# Effective electron mass and volume per atom across crystals that contain nitrogen

This table covers 8 crystals that contain nitrogen. Its columns give the effective electron mass and volume per atom, computed with PBE using Quantum ESPRESSO.

```
crystal           electron mass (mₑ)  volume per atom (Å³)
Li16Sb2N8O (R-3)                0.43                 9.895
ZnSiN2 (R-3m)                   0.43                 8.803
YAl2BN4 (Pm)                    0.34                12.329
Al3AsN2 (Cmc2_1)                0.34                13.763
ScAl5N6 (R3)                    0.31                11.224
ScAl2GaN4 (P3m1)                0.26                11.867
Sc2GaInN4 (P3m1)                0.21                14.195
Ga3InN4 (P-6m2)                 0.11                12.615
```

Now compare the volume per atom with the effective electron mass. Crystals whose volume per atom is larger mostly have a smaller effective electron mass. This is a tendency, not a strict rule. Compare Al3AsN2 with ScAl2GaN4. The volume per atom is 13.763 Å³ for Al3AsN2 and 11.867 Å³ for ScAl2GaN4. The effective electron mass is 0.34 mₑ for Al3AsN2 and 0.26 mₑ for ScAl2GaN4. So here the trend breaks, since the effective electron mass of Al3AsN2 is larger.